Computed change in volume per atom and distance to the site's neighbours of point defects in crystals that contain boron

For 19 point defects in crystals that contain boron we calculated the change in volume per atom and distance to the site's neighbours with PET-MAD-S 1.6 in UPET, and the results are gathered in the table below.

| crystal | crystal structure | defect | change in volume (%) | mean distance to neighbours (Å) |
|---|---|---|---|---|
| AgBF5 | P4/n | 5% O | -0.3 | 1.9090 |
| MgAl3B8 | P6/mmm | 12.5% C | 2.6 | 1.7311 |
| GaBP2 | P-4m2 | 12.5% Cd | 1.2 | 2.4178 |
| B5As2P3 | Imm2 | S-doped, cell of 30 atoms | 0.1 | 2.0134 |
| V2B3 | Cmcm | 8.33% C | -0.8 | 1.6688 |
| Al2GaBP4 | Pmm2 | Ge-doped, cell of 32 atoms | 2.8 | 2.3976 |
| VB2 | P6/mmm | P-doped, cell of 24 atoms | 4.6 | 1.8600 |
| TiB | Pnma | P-doped, cell of 32 atoms | 1.5 | 1.9758 |
| W3MoB8 | P3m1 | 12.5% O | 10.3 | 2.0837 |
| Ta5B6 | Cmmm | 16.7% N | 3.1 | 2.1632 |
| Mo3B | Cmcm | N-doped, cell of 24 atoms | -0.7 | 2.3188 |
| ReB2 | P6_3/mmc | Fe-doped, cell of 24 atoms | -2.0 | 2.2159 |
| BAs | zinc blende | Ge-doped, cell of 54 atoms | 2.1 | 2.3189 |
| Al2BAs3 | P3m1 | Ge-doped, cell of 24 atoms | 0.1 | 2.0467 |
| HfB2 | P6/mmm | W-doped, cell of 24 atoms | -1.5 | 2.4738 |
| Mo5B6 | Cmmm | 10% V | -1.2 | 2.3130 |
| LaB6 | Pm-3m | 8.33% Al | 9.4 | 2.0252 |
| GaB2As3 | Imm2 | 25% C | -1.5 | 2.0744 |
| ThTiB4 | Cmmm | 6.25% C | -1.3 | 1.8655 |

No clear trend links the change in volume per atom to the distance to the site's neighbours in the data shown here. Of all the crystals in the table, W-doped HfB2 has the largest distance to the site's neighbours at 2.4738 Å, while V2B3 with 8.33% C has the smallest at 1.6688 Å.